Crystals of space group Pna2_1: lattice parameter b and lattice parameter a

8 crystals of space group Pna2_1, lattice parameter b and lattice parameter a. All values calculated with PBE+D3(BJ) in SIESTA 5.4.2.

```
crystal	b (Å)	a (Å)
RbAlO2	7.979	5.69
ZnSiN2	6.263	5.24
MgSiP2	8.048	6.54
MgGeN2	6.668	5.54
MgSiAs2	8.344	6.84
MgSiN2	6.503	5.27
ZnGeN2	6.474	5.48
MgSiSb2	8.986	7.48
```

Lattice parameter b and lattice parameter a tend to rise together: where lattice parameter b is larger, lattice parameter a is mostly larger. Compare MgSiN2 and ZnGeN2: lattice parameter b 6.503 Å against 6.474 Å, lattice parameter a 5.27 Å against 5.48 Å. Here the larger lattice parameter b comes with a lattice parameter a that is smaller.